The table lists 18 films with (11-20) faces. For each one it gives the electron affinity, surface energy and band gap. All values were calculated with r2SCAN in the unnamed code.

| crystal | crystal structure | film | electron affinity (eV) | surface energy (J/m²) | band gap (eV) |
|---|---|---|---|---|---|
| ZnSe(11-20) | wurtzite | 8.1 Å | 3.4 | 0.37 | 2.69 |
| GaAlN2(11-20) | P3m1 | 6.3 Å | 3.3 | 2.19 | 2.71 |
| CdHgTeS(11-20) | R3m | 8.9 Å | 4.3 | 0.16 | 1.29 |
| GaBSb2(11-20) | R3m | 4.0 Å | 4.1 | 0.43 | 1.13 |
| BaAgBi(11-20) | P6_3/mmc | 4.9 Å | 2.7 | 0.60 | 1.01 |
| CuScO2(11-20) | P6_3/mmc | 4.8 Å | 1.9 | 1.30 | 2.26 |
| ScGaCu2O4(11-20) | P-3m1 | 6.2 Å | 3.2 | 1.03 | 1.34 |
| Hg3TeS2(11-20) | P3m1 | 8.8 Å | 4.5 | 0.11 | 0.97 |
| Li2HCl(11-20) | R-3m | 5.0 Å | 1.3 | 0.42 | 4.01 |
| ZnGeN2(11-20) | R3m | 4.8 Å | 5.0 | 1.50 | 0.79 |
| Al2O3(11-20) | R-3c | 7.2 Å | 3.2 | 2.23 | 3.99 |
| Ga2BSbAs2(11-20) | P3m1 | 5.8 Å | 4.9 | 0.79 | 0.25 |
| Si3GeSnC3(11-20) | P3m1 | 8.3 Å | 4.3 | 0.92 | 0.35 |
| CoAgO2(11-20) | R-3m | 7.1 Å | 4.5 | 1.70 | 0.28 |
| Ga2SbAs(11-20) | P3m1 | 10.6 Å | 3.9 | 0.47 | 1.10 |
| CsIBr2(11-20) | R-3m | 9.6 Å | 4.0 | 0.09 | 1.99 |
| Al2SbP(11-20) | P3m1 | 18.4 Å | 3.8 | 0.52 | 1.01 |
| In3AsP2(11-20) | P3m1 | 8.3 Å | 3.9 | 0.64 | 1.46 |

As a rule, a larger electron affinity comes with a smaller band gap. There may be exceptions. Compare CsIBr2(11-20) (electron affinity 4.0 eV, band gap 1.99 eV) with BaAgBi(11-20) (electron affinity 2.7 eV, band gap 1.01 eV). CsIBr2(11-20) has the larger electron affinity, yet the larger band gap. Group the crystals by whether they contain aluminium. The 3 that do have a mean band gap of 2.57 eV. Those that do not have a mean of 1.39 eV.